# Calculated minimum direct gaps of crystals that contain oxygen

We calculate the minimum direct gaps of 14 crystals that contain oxygen. We use r2SCAN and run the calculations in VASP. The table below shows the results. Before these calculations we relax all structures with PBE. The column of mean atomic mass needs no calculation. The formula determines it.

<table>
<tr><th>crystal</th><th>structure</th><th>mean atomic mass (u)</th><th>minimum direct gap (eV)</th></tr>
<tr><td>LiTaO3</td><td>R-3</td><td>47.18</td><td>4.90</td></tr>
<tr><td>Sr3ZrTi2O9</td><td>P4/mmm</td><td>39.59</td><td>2.50</td></tr>
<tr><td>ZnCdO2</td><td>Pmn2_1</td><td>52.45</td><td>0.48</td></tr>
<tr><td>SrZrTiPbO6</td><td>I-4</td><td>52.99</td><td>3.02</td></tr>
<tr><td>MgHfO3</td><td>R-3</td><td>50.16</td><td>5.65</td></tr>
<tr><td>TiSnO4</td><td>Cmmm</td><td>38.43</td><td>2.03</td></tr>
<tr><td>YMg4NbO8</td><td>I-4</td><td>29.07</td><td>3.66</td></tr>
<tr><td>BaTiO3</td><td>P4mm</td><td>46.64</td><td>2.71</td></tr>
<tr><td>KLaHf2O6</td><td>Pmm2</td><td>63.10</td><td>4.38</td></tr>
<tr><td>SrCaHfTiO6</td><td>F-43m</td><td>45.00</td><td>2.93</td></tr>
<tr><td>La2O3</td><td>P-3m1</td><td>65.16</td><td>4.36</td></tr>
<tr><td>SrTi2PbO6</td><td>I4mm</td><td>48.65</td><td>2.45</td></tr>
<tr><td>YTaO4</td><td>C2/m</td><td>55.64</td><td>4.84</td></tr>
<tr><td>CaHfAl2O6</td><td>Imm2</td><td>36.85</td><td>4.64</td></tr>
</table>

In this table the minimum direct gap and the mean atomic mass show no clear relation. MgHfO3 has the largest minimum direct gap in the table, at 5.65 eV. ZnCdO2 has the smallest, at 0.48 eV. The 6 crystals that contain titanium have a mean minimum direct gap of 2.61 eV. The others have a mean of 4.11 eV.